Results for films that contain magnesium: ionisation energy, mean nearest-neighbour distance and minimum direct gap

The ionisation energy, mean nearest-neighbour distance and minimum direct gap of 13 films that contain magnesium were obtained from LDA calculations performed with VASP and are collected in the table.

| crystal | crystal structure | film | ionisation energy (eV) | mean nearest-neighbour distance (Å) | minimum direct gap (eV) |
|---|---|---|---|---|---|
| MgGeN2(100) | Pna2_1 | 8.2 Å | 5.12 | 1.837 | 1.4 |
| MgF2(001) | rutile | 6.0 Å | 8.52 | 1.876 | 6.2 |
| MgSnO3(0001) | R-3 | 4.6 Å | 5.86 | 1.922 | 3.4 |
| MgGaInO4(11-20) | R3m | 6.6 Å | 6.38 | 1.932 | 1.9 |
| Mg4ZnO5(001) | Immm | 22.1 Å | 4.89 | 2.054 | 2.0 |
| Mg4CdO5(010) | Immm | 8.6 Å | 5.26 | 2.100 | 2.3 |
| Mg2SO(001) | – | 8 Å, S at the surface | 4.67 | 2.116 | 1.1 |
| Mg2SeS(11-20) | R3m | 18.2 Å | 6.39 | 2.432 | 2.8 |
| MgSnSeS(11-20) | R3m | 3.9 Å | 5.42 | 2.484 | 2.4 |
| MgSe(001) | rock salt | 10.9 Å | 5.54 | 2.645 | 2.3 |
| Mg2Ge(110) | antifluorite | 13.5 Å | 4.02 | 2.701 | 0.4 |
| MgTe(10-10) | wurtzite | 11.9 Å | 6.01 | 2.716 | 2.4 |
| MgCdTe2(11-20) | P3m1 | 9.1 Å | 5.82 | 2.727 | 2.0 |

Among the crystals listed, the minimum direct gap is largest for MgF2(001), at 6.2 eV, and smallest for Mg2Ge(110), at 0.4 eV. A higher ionisation energy is, in most cases, accompanied by a larger minimum direct gap. MgGaInO4(11-20) goes against this: its ionisation energy is higher than that of MgSnSeS(11-20) (6.38 eV against 5.42 eV), yet its minimum direct gap is smaller (1.9 eV against 2.4 eV).